# Crystals of space group R3 that contain selenium: elastic constant C13, elastic constant C33, lattice parameter a and formation energy

Take 11 crystals of space group R3 that contain selenium. Their elastic constant C13, elastic constant C33, lattice parameter a and formation energy, as listed below, were obtained from MACE-MPA-0 calculations in MACE.

| crystal | C13 (GPa) | C33 (GPa) | a (Å) | formation energy (eV/atom) |
|---|---|---|---|---|
| Zn5CdSe4S2 | 33.11 | 104.94 | 7.010 | −0.712 |
| Sc2AlInSe6 | 42.47 | 89.89 | 6.741 | −1.116 |
| MgSeO | 43.89 | 85.29 | 8.005 | −1.380 |
| VCr2AlSe6 | 25.93 | 81.67 | 6.361 | −0.636 |
| ZnCd5Se4S2 | 28.64 | 80.64 | 7.415 | −0.655 |
| Sc2AlGaSe6 | 23.92 | 75.92 | 6.573 | −1.146 |
| Cr2AlSbSe6 | 24.51 | 73.71 | 6.431 | −0.509 |
| LiTa2AgSe6 | 33.85 | 72.72 | 6.676 | −0.548 |
| Mg2TiGeSe6 | 31.04 | 58.97 | 6.683 | −0.777 |
| MnSnSe3 | 13.99 | 50.84 | 6.729 | −0.393 |
| Ti2GaCuSe6 | 6.81 | 47.59 | 6.443 | −0.712 |

Now compare the elastic constant C13 with the elastic constant C33. Crystals whose elastic constant C13 is higher mostly have a higher elastic constant C33 too. This is a tendency, not a strict rule. LiTa2AgSe6 and VCr2AlSe6 break the pattern. The elastic constant C13 of LiTa2AgSe6 is higher: 33.85 GPa against 25.93 GPa. But its elastic constant C33 is lower: 72.72 GPa against 81.67 GPa.